## Calculated maximum atomic spin moment, mean nearest-neighbour distance and density of crystals of space group C2/m

The table lists the maximum atomic spin moment, mean nearest-neighbour distance and density of 20 crystals of space group C2/m, calculated with PBE in VASP. The mean atomic mass listed in the table follows from the formula of each crystal rather than from the computed results. Whether each of these crystals can actually be made is not established by such calculations, and some are known only on paper.

| crystal | max. spin moment of an atom (μB) | mean atomic mass (u) | mean nearest-neighbour distance (Å) | density (g/cm³) |
|---|---|---|---|---|
| MgMnS2 | 4.26 | 35.84 | 2.60 | 3.38 |
| V2MnO6 | 4.22 | 28.09 | 1.76 | 3.42 |
| Mn4HgO8 | 2.71 | 42.18 | 2.05 | 3.77 |
| MnGeS2 | 4.20 | 47.92 | 2.62 | 4.28 |
| NaCrSe2 | 2.90 | 58.23 | 2.67 | 4.61 |
| Na2CrInO4 | 2.85 | 34.60 | 2.16 | 4.89 |
| Mn2SeS | 4.15 | 55.23 | 2.59 | 5.04 |
| CuCrO2 | 2.74 | 36.88 | 1.90 | 5.53 |
| Na2CoPbO4 | 2.61 | 47.01 | 2.23 | 6.22 |
| MgNiPd2O4 | 0.10 | 44.98 | 1.95 | 6.62 |
| Na2IrO3 | 0.61 | 47.70 | 2.14 | 6.74 |
| MnPtS2 | 4.16 | 78.53 | 2.39 | 7.17 |
| HfV2IrO8 | 0.60 | 50.05 | 1.94 | 7.64 |
| AlNi5 | 0.22 | 53.41 | 2.50 | 7.94 |
| Hf2VWO8 | 2.10 | 59.98 | 2.00 | 8.27 |
| MnFe3 | 1.87 | 55.62 | 2.43 | 8.46 |
| Co3Bi2S2 | 0.47 | 94.13 | 2.31 | 8.48 |
| Fe3Pd | 2.43 | 68.49 | 2.47 | 9.11 |
| CoNi2Pt | 1.76 | 92.85 | 2.53 | 12.56 |
| Co2IrRu | 1.21 | 102.79 | 2.58 | 13.52 |

Crystals with a higher density tend to have a smaller maximum atomic spin moment. One deviation is found for Fe3Pd and MgNiPd2O4. The density is 9.11 g/cm³ for Fe3Pd and 6.62 g/cm³ for MgNiPd2O4, while the maximum atomic spin moment is 2.43 μB and 0.10 μB, so the maximum atomic spin moment of Fe3Pd is larger despite its higher density. Among the listed crystals, the maximum atomic spin moment of MgMnS2 is largest and that of MgNiPd2O4 is smallest, with 4.26 μB and 0.10 μB respectively.